Listed here are elastic constant C11, band gap and density for 13 crystals with the rock-salt structure. They were obtained from calculations with SIESTA at the vdW-DF-cx level.

\begin{tabular}{lrrr}
\hline
crystal & C11 (GPa) & band gap (eV) & density (g/cm³) \\
\hline
NaBr & 47.2 & 4.35 & 3.2 \\
NaF & 90.5 & 6.25 & 2.7 \\
MgTe & 99.7 & 0.56 & 4.7 \\
MgSe & 124.5 & 2.05 & 4.1 \\
PbTe & 125.5 & 0.82 & 8.1 \\
CaS & 141.9 & 2.29 & 2.6 \\
InAs & 148.4 & 0.00 & 6.8 \\
PbS & 148.9 & 0.43 & 7.5 \\
LuS & 294.4 & 0.00 & 9.1 \\
ScN & 422.0 & 0.00 & 4.3 \\
ZrN & 589.0 & 0.00 & 7.3 \\
HfN & 608.7 & 0.00 & 13.8 \\
TiN & 629.1 & 0.00 & 5.4 \\
\hline
\end{tabular}

There is a tendency for the elastic constant C11 to be lower in crystals whose band gap is larger, with some exceptions. CaS and MgTe do not follow this tendency. CaS has the larger band gap (2.29 eV against 0.56 eV), but its elastic constant C11 (141.9 GPa) is higher than that of MgTe (99.7 GPa). The mean elastic constant C11 is 562.2 GPa over the 4 crystals that contain nitrogen and 135.7 GPa over all other entries.